**Calculated maximum zone-centre phonon frequency without LO shift and elastic constant C12 for crystals of space group Pa-3**

Below you will find 7 crystals of space group Pa-3. Their maximum zone-centre phonon frequency without LO shift and elastic constant C12 were calculated with PBEsol, and VASP was the program used.

| crystal | max. phonon at Γ, no LO shift (cm⁻¹) | C12 (GPa) |
|---|---|---|
| PdTe2 | 165 | 73.0 |
| RuTe2 | 235 | 58.5 |
| CdSe2 | 264 | 47.2 |
| RuSe2 | 283 | 68.3 |
| RuS2 | 438 | 71.7 |
| NiP2 | 475 | 60.7 |
| CuS2 | 507 | 71.3 |

A quick scan shows that the maximum zone-centre phonon frequency without LO shift ranges from 165 cm⁻¹ for PdTe2 up to 507 cm⁻¹ for CuS2. A first guess might be that maximum zone-centre phonon frequency without LO shift and elastic constant C12 go together, but in this table they show no clear relation. A clear trend appears in RuS2 438 cm⁻¹, RuSe2 283 cm⁻¹, RuTe2 235 cm⁻¹. Going down the group for the one element that changes, the maximum zone-centre phonon frequency without LO shift goes down at every step.